### Surface energy and electron affinity of films with (11-20) faces

Below are surface energy and electron affinity of 14 films with (11-20) faces. All values were calculated in CP2K with LDA.

| crystal | crystal structure | film | surface energy (J/m²) | electron affinity (eV) |
|---|---|---|---|---|
| AgBr(11-20) | wurtzite | 13.1 Å | 0.09 | 4.967 |
| HgZnTe2(11-20) | R3m | 8.9 Å | 0.29 | 3.936 |
| SnPbTeS(11-20) | R3m | 4.3 Å | 0.30 | 3.816 |
| ZnCdTe2(11-20) | P3m1 | 6.6 Å | 0.33 | 3.662 |
| CdHgSeS(11-20) | R3m | 4.2 Å | 0.34 | 4.104 |
| GaInSbP(11-20) | P3m1 | 4.2 Å | 0.37 | 4.075 |
| ZnCdSe2(11-20) | P3m1 | 6.2 Å | 0.42 | 3.985 |
| CdZnS2(11-20) | R3m | 5.9 Å | 0.54 | 4.059 |
| AlInAs2(11-20) | P3m1 | 8.3 Å | 0.65 | 3.918 |
| NaYAsBr(11-20) | R3m | 4.1 Å | 0.74 | 3.099 |
| GeSn2C(11-20) | R3m | 7.8 Å | 0.78 | 4.203 |
| LaCuO2(11-20) | R-3m | 7.7 Å | 0.92 | 1.876 |
| B2PN(11-20) | R3m | 7.2 Å | 0.98 | 5.070 |
| KScO2(11-20) | R-3m | 4.8 Å | 1.49 | 1.671 |

These entries show no clear dependence of the surface energy on the electron affinity.